Crystals that contain calcium, density, elastic constant C13 and elastic constant C33 from calculation

We report calculated density, elastic constant C13 and elastic constant C33 for 9 crystals that contain calcium. Calculations used MACE-MPA-0 in MACE.

```
crystal              density (g/cm³)  C13 (GPa)  C33 (GPa)
CaLi4Se2I2 (P4/mmm)             3.22       15.0         28
CaMg9Fe2 (P6/mmm)               2.38       24.1         44
SrCaCu2O4 (P4/mmm)              5.15       36.4        172
CaMgTi2P4 (P4/mmm)              3.27       36.7        178
CaBiAsO6 (P312)                 5.69       50.0        115
Ca8ZnSnO10 (R-3m)               3.95       60.8        212
SrCaZr2O6 (P4/mmm)              4.62       77.8        322
CaLa2SiO6 (R-3)                 5.83       94.8        261
BaCaRu2O6 (P4/mmm)              6.19      132.7        251
```

The data show a general trend of density rising with elastic constant C13. Ca8ZnSnO10 deviates from this trend: its elastic constant C13 (60.8 GPa) exceeds that of SrCaCu2O4 (36.4 GPa), yet its density (3.95 g/cm³) is lower than that of SrCaCu2O4 (5.15 g/cm³). Among the listed crystals, density is highest for BaCaRu2O6 (6.19 g/cm³) and lowest for CaMg9Fe2 (2.38 g/cm³). For the subset of 6 crystals that contain oxygen, the mean density is 5.24 g/cm³. For the remaining crystals it is 2.96 g/cm³. Despite similar elastic constant C13 (36.4 GPa for SrCaCu2O4, 36.7 GPa for CaMgTi2P4), the density differs markedly: 5.15 g/cm³ against 3.27 g/cm³.